## Table of maximum atomic spin moment and maximum gap near the Fermi level for point defects in crystals that contain hafnium

We calculated the maximum atomic spin moment and maximum gap near the Fermi level of 10 point defects in crystals that contain hafnium with revPBE, using SIESTA 5.4.2. The results are listed below. The geometries used here come from earlier relaxations with PBE.

| crystal | crystal structure | defect | max. spin moment of an atom (μB) | max. gap near the Fermi level (eV) |
|---|---|---|---|---|
| HfTiNi2O6 | R3 | Sb-doped, cell of 40 atoms | 1.55 | 0.96 |
| ZrHf3O8 | P1 | Hf vacancy (site 1 of 3), cell of 23 atoms | 0.81 | 3.44 |
| ZrHfSi2O8 | I-4m2 | Si vacancy (site 1 of 2), cell of 35 atoms | 0.80 | 3.62 |
| HfSn3O8 | Pmmm | N-doped, cell of 24 atoms | 0.76 | 1.02 |
| HfGeO4 | I4_1/a | Nb-doped, cell of 24 atoms | 0.73 | 3.20 |
| ZrHfO4 | I4_1/a | Zr vacancy, cell of 23 atoms | 0.71 | 3.59 |
| HfSi2SnO8 | I-4m2 | Sn vacancy, cell of 47 atoms | 0.36 | 2.42 |
| Ba2HfO4 | I4/mmm | Cu interstitial, cell of 36 atoms | 0.33 | 1.62 |
| HfO2 | I4_1/amd | Sc-doped, cell of 30 atoms | 0.08 | 4.38 |
| Cs2HfI6 | Fm-3m | Cs vacancy, cell of 35 atoms | 0.04 | 2.21 |

Of all entries, Sb-doped HfTiNi2O6 has the largest maximum atomic spin moment (1.55 μB) and the Cs vacancy in Cs2HfI6 the smallest maximum atomic spin moment (0.04 μB). Knowing the maximum gap near the Fermi level of a crystal in this table tells little about its maximum atomic spin moment.